Crystals of the CsCl type: calculated density and volume per atom

Using VASP with B3LYP, we computed the density and volume per atom of 11 crystals of the CsCl type, and the table reports the results. The mean atomic mass needs no calculation, since it follows from the chemical formula alone.

| crystal | mean atomic mass (u) | density (g/cm³) | volume per atom (Å³) |
|---|---|---|---|
| SiF | 23.5 | 2.70 | 14.46 |
| SiO | 22.0 | 3.16 | 11.59 |
| TiAl | 37.4 | 3.81 | 16.29 |
| AlFe | 41.4 | 5.84 | 11.77 |
| TiSe | 63.4 | 6.18 | 17.05 |
| NbSi | 60.5 | 6.19 | 16.22 |
| TlCl | 119.9 | 6.32 | 31.49 |
| AlRu | 64.0 | 7.79 | 13.64 |
| PbTe | 167.4 | 8.16 | 34.08 |
| TaTe | 154.3 | 12.50 | 20.50 |
| WS | 108.0 | 12.89 | 13.91 |

The highest density in the table belongs to WS (12.89 g/cm³), and the lowest to SiF (2.70 g/cm³). A higher mean atomic mass is mostly accompanied by a higher density in this set, though not in every case. PbTe runs against this trend. Its mean atomic mass is higher than that of WS (167.4 u against 108.0 u), yet its density is lower (8.16 g/cm³ against 12.89 g/cm³). The density of PbTe is below that of WS even though the atoms of PbTe are heavier on average. This is explained by the volume per atom of 34.08 Å³ for PbTe, compared with 13.91 Å³ for WS, since the density is the mean atomic mass over the volume per atom. Averaged over the 3 crystals that contain silicon, the density is 4.02 g/cm³. For the remaining crystals, the average is 7.94 g/cm³.